# Maximum atomic spin moment, density and volume per atom of crystals of space group P6_3/mmc

For 9 crystals of space group P6_3/mmc I calculated the maximum atomic spin moment, density and volume per atom with PBEsol, running the calculations in VASP 6.6.1. The table lists the results. Unlike the other columns, the mean atomic mass needs no calculation beyond the formula.

| crystal | max. spin moment of an atom (μB) | density (g/cm³) | volume per atom (Å³) | mean atomic mass (u) |
|---|---|---|---|---|
| GdAs | 6.8 | 6.4 | 30.253 | 116.1 |
| EuAgBi | 6.6 | 9.8 | 26.497 | 156.3 |
| DyMg2 | 4.6 | 4.6 | 25.318 | 70.4 |
| NdAuPb | 3.2 | 12.3 | 24.759 | 182.8 |
| NdCdAu | 3.2 | 11.1 | 22.547 | 151.2 |
| InCoCu | 1.2 | 9.4 | 13.944 | 79.1 |
| Ti4CrN3 | 2.1 | 5.5 | 10.763 | 35.7 |
| TiCrN2 | 1.7 | 5.9 | 8.928 | 32.0 |
| VBeN2 | 0.5 | 4.9 | 7.470 | 22.0 |

I find the highest density for NdAuPb (12.3 g/cm³) and the lowest density for DyMg2 (4.6 g/cm³). Crystals with a higher mean atomic mass mostly have a higher density as well. DyMg2 has a higher mean atomic mass than TiCrN2 (70.4 u against 32.0 u), yet its density is lower (4.6 g/cm³ against 5.9 g/cm³). The larger volume per atom of DyMg2 explains why it is less dense than TiCrN2 despite its heavier atoms. It is 25.318 Å³, while that of TiCrN2 is 8.928 Å³. Because density is mean atomic mass divided by volume per atom, this is the whole reason. For the 3 crystals that contain nitrogen, the density averages 5.4 g/cm³, against 8.9 g/cm³ for the remaining ones.